The values below were calculated, not measured. They cover mean nearest-neighbour distance, formation energy and minimum optical phonon frequency for 14 crystals that contain zirconium and were obtained with PBEsol in the unnamed plane-wave code.

| crystal | structure | mean nearest-neighbour distance (Å) | formation energy (eV/atom) | min. optical phonon at Γ (cm⁻¹) |
|---|---|---|---|---|
| Zr3Hf | Cu3Au type | 3.15 | 0.04 | 100.62 |
| ZrTaW2 | P2/m | 2.79 | 0.10 | 118.72 |
| ZrTiGe2 | P-6m2 | 2.75 | -0.49 | 76.00 |
| Zr2SiGe | Pmmm | 2.74 | -0.66 | 89.56 |
| Zr2RuSi | P6_3/mmc | 2.71 | -0.28 | 64.30 |
| Zr4P4C | I4/mmm | 2.44 | -0.53 | 28.47 |
| Zr3HfN4 | P4/mmm | 2.26 | -1.92 | 122.71 |
| Zr3NbN4 | Cmmm | 2.25 | -1.74 | 138.61 |
| Zr3N | R-3c | 2.24 | -1.02 | 108.08 |
| ZrTaN2 | Pmma | 2.22 | -1.53 | 108.01 |
| ZrNb2RuN4 | P-6m2 | 2.18 | -0.84 | -295.48 |
| ZrHf2Pb3O9 | Pmm2 | 2.13 | -2.55 | -56.47 |
| Sr2ZrTiO6 | I4/m | 2.10 | -3.31 | -34.80 |
| ZrRu2PbO6 | P4/mmm | 2.09 | -1.26 | -295.92 |

- Where the mean nearest-neighbour distance was larger, the formation energy was mostly higher too.
- Zr3HfN4 and ZrNb2RuN4 did not fit the tendency. Zr3HfN4 had the larger mean nearest-neighbour distance, 2.26 Å against 2.18 Å, and still the lower formation energy, -1.92 eV/atom against -0.84 eV/atom.
- With a mean nearest-neighbour distance of 2.10 Å, Sr2ZrTiO6 was close to ZrRu2PbO6 at 2.09 Å. In formation energy, however, the two stood apart, at -3.31 eV/atom and -1.26 eV/atom.
- The formation energy ranged from -3.31 eV/atom for Sr2ZrTiO6 to 0.10 eV/atom for ZrTaW2.
- Averaged over the 3 crystals that contain oxygen, the formation energy was -2.37 eV/atom. For the rest it was -0.81 eV/atom.

Phonon frequencies below zero in this table were imaginary frequencies written with a minus sign. They indicated that the structure, in the form computed, was not stable.